We calculated the formation energy and density of states at the Fermi level of 6 crystals that contain platinum with LDA, using VASP. The results are given in the table. The column for mean atomic mass is derived from the formula alone.

```
crystal      structure  formation energy (eV/atom)  DOS at the Fermi level (states/eV per atom)  mean atomic mass (u)
Mn3Pt         P6_3/mmc                     -0.2445                                          0.5                 89.97
CoNiCuPt          Pmmm                      0.0217                                          1.5                 94.06
PtSe2         P6_3/mmc                     -0.0177                                          0.5                117.67
NiPt5Si2Ge2         Cm                     -0.5513                                          0.4                123.55
NiPt           WC type                      0.0144                                          1.8                126.89
PtW             P4/nmm                     -0.2176                                          0.5                189.46
```

There is a tendency for the formation energy to increase with the density of states at the Fermi level. The tendency does not hold for NiPt and CoNiCuPt. Although the density of states at the Fermi level of NiPt is higher (1.8 states/eV per atom against 1.5 states/eV per atom), its formation energy is lower (0.0144 eV/atom against 0.0217 eV/atom). The formation energy ranges from -0.5513 eV/atom for NiPt5Si2Ge2 to 0.0217 eV/atom for CoNiCuPt.